## Volume per atom and band gap for crystals that contain zirconium

The table lists the volume per atom and band gap of 9 crystals that contain zirconium. All values were calculated with SCAN+rVV10 in VASP.

| crystal | volume per atom (Å³) | band gap (eV) |
|---|---|---|
| ZrTiN2O (I4mm) | 15.837 | 1.4 |
| ZrS2 (CdI2 type) | 22.943 | 1.2 |
| ZrSi3Ge3C (P3m1) | 19.577 | 0.0 |
| ZrO2 (P4_2/mnm) | 12.784 | 4.1 |
| ZrTiSe3S3 (Pm) | 21.201 | 0.7 |
| ZrO2 (I4_1/amd) | 14.277 | 4.5 |
| ZrTiO4 (I-4m2) | 12.803 | 2.6 |
| Zr2N2O (I4/mmm) | 17.697 | 2.0 |
| ZrTiS6 (Pm) | 19.821 | 0.9 |

In most cases, where the volume per atom is larger, the band gap is smaller. The trend fails for ZrS2 against ZrSi3Ge3C. Volume per atom: 22.943 Å³ and 19.577 Å³. Band gap: 1.2 eV and 0.0 eV. The band gap of ZrS2 is larger despite the larger volume per atom. The volume per atom is largest for ZrS2 and smallest for ZrO2 (P4_2/mnm). The two values are 22.943 Å³ and 12.784 Å³.